## Table of maximum atomic spin moment and gap between filled and empty levels for point defects in crystals that contain oxygen

This table holds 7 point defects in crystals that contain oxygen. For each one it gives the maximum atomic spin moment and gap between filled and empty levels, as calculated with LDA in Quantum ESPRESSO. The atomic positions and cells had been relaxed with HSE06 before these runs.

```json
[
  {"crystal": "HfO2", "crystal structure": "P4_2/nmc", "defect": "Re-doped, cell of 48 atoms", "max. spin moment of an atom (μB)": 0.462, "gap between filled and empty levels (eV)": 0.00},
  {"crystal": "LiTaO3", "crystal structure": "R3c", "defect": "25% Ga", "max. spin moment of an atom (μB)": 0.535, "gap between filled and empty levels (eV)": 0.04},
  {"crystal": "Y2O3", "crystal structure": "C2/m", "defect": "Ge-doped, cell of 45 atoms", "max. spin moment of an atom (μB)": 0.541, "gap between filled and empty levels (eV)": 0.17},
  {"crystal": "Mg2V2O7", "crystal structure": "C2/m", "defect": "P-doped, cell of 33 atoms", "max. spin moment of an atom (μB)": 0.288, "gap between filled and empty levels (eV)": 0.31},
  {"crystal": "SiO2", "crystal structure": "I-42d", "defect": "Br-doped, cell of 24 atoms", "max. spin moment of an atom (μB)": 0.061, "gap between filled and empty levels (eV)": 0.34},
  {"crystal": "LiNbO3", "crystal structure": "R3c", "defect": "La-doped, cell of 40 atoms", "max. spin moment of an atom (μB)": 0.449, "gap between filled and empty levels (eV)": 0.37},
  {"crystal": "Sc2Ge2O7", "crystal structure": "C2/m", "defect": "P-doped, cell of 33 atoms", "max. spin moment of an atom (μB)": 0.286, "gap between filled and empty levels (eV)": 0.56}
]
```

Of all crystals here, P-doped Sc2Ge2O7 has the largest gap between filled and empty levels. Its value is 0.56 eV. The smallest gap between filled and empty levels belongs to Re-doped HfO2, with 0.00 eV. The table shows a trend. When the gap between filled and empty levels is larger, the maximum atomic spin moment is mostly smaller. Re-doped HfO2 and Ge-doped Y2O3 are a counterexample. With 0.17 eV against 0.00 eV, Ge-doped Y2O3 has the larger gap between filled and empty levels. But its maximum atomic spin moment is larger: 0.541 μB, against 0.462 μB for Re-doped HfO2.